## Calculated volume per atom and density of crystals that contain carbon

Please find below the volume per atom and density of 13 crystals that contain carbon, which I calculated with revPBE+D3(BJ) in VASP 6.6.1.

```
crystal     structure  volume per atom (Å³)  density (g/cm³)
Be2C     antifluorite                   6.4              2.6
CO2             I-42d                   7.8              3.1
Pd3PbC          Pm-3m                  15.0             11.9
WC          rock salt                  10.2             15.9
TaC         rock salt                  10.9             14.7
SiC       zinc blende                  10.2              3.3
SiC          wurtzite                  10.2              3.3
AlC3       Cu3Au type                   7.9              3.3
NbC         rock salt                  10.8              8.0
TiC           WC type                  10.3              4.8
HfC         rock salt                  12.2             12.9
TiC         rock salt                   9.7              5.1
WC               Cmmm                  11.2             14.5
```

- The density and the volume per atom tend to rise together: crystals with a higher density mostly show a larger volume per atom.
- For WC (rock salt) and Pd3PbC the tendency is reversed. The density is 15.9 g/cm³ for WC (rock salt) and 11.9 g/cm³ for Pd3PbC, while the volume per atom is 10.2 Å³ and 15.0 Å³, so that the volume per atom of WC (rock salt) is smaller despite its higher density.
- To obtain the density, one divides the mean atomic mass (in u) by the volume per atom (in Å³) and multiplies the result by 1.6605, which gives g/cm³.
- The volume per atom ranges from 6.4 Å³ for Be2C to 15.0 Å³ for Pd3PbC.